UPET 0.3.1 calculations at the PET-OMAD-S level supplied the mean nearest-neighbour distance and formation energy of the 10 crystals of space group C2/c that contain carbon collected here. Mean atomic masses are fixed by the formula alone and are not outputs of the calculations.

| crystal | mean nearest-neighbour distance (Å) | mean atomic mass (u) | formation energy (eV/atom) |
|---|---|---|---|
| SiC | 1.768 | 20.05 | 0.422 |
| BaC2 | 1.817 | 53.78 | 0.153 |
| Si5C3 | 1.816 | 22.06 | 0.108 |
| SrTe2C2N2 | 1.634 | 56.41 | −0.106 |
| SrSe2C2N2 | 1.564 | 42.51 | −0.312 |
| SrC2S2N2 | 1.518 | 29.11 | −0.472 |
| TaNbC2 | 2.208 | 74.47 | −0.664 |
| Ti3CN2 | 2.101 | 30.60 | −1.667 |
| Zr2HfCN2 | 2.266 | 66.83 | −1.687 |
| Hf4CN3 | 2.245 | 96.00 | −1.761 |

At the top stands SiC, whose formation energy of 0.422 eV/atom is the highest in the table. At the other end lies Hf4CN3, at −1.761 eV/atom. In most rows, formation energy and mean atomic mass pull in opposite directions: a higher formation energy usually comes with a lower mean atomic mass. One pair that goes against it is BaC2 and SrC2S2N2. Although BaC2 has the higher formation energy, 0.153 eV/atom compared with −0.472 eV/atom, its mean atomic mass of 53.78 u is higher than the 29.11 u of SrC2S2N2. Those that contain nitrogen, 6 in all, reach a mean formation energy of −1.001 eV/atom, while the remaining crystals average 0.005 eV/atom. Similar formation energies, −1.667 eV/atom for Ti3CN2 and −1.687 eV/atom for Zr2HfCN2, go here with clearly different mean atomic masses, 30.60 u and 66.83 u.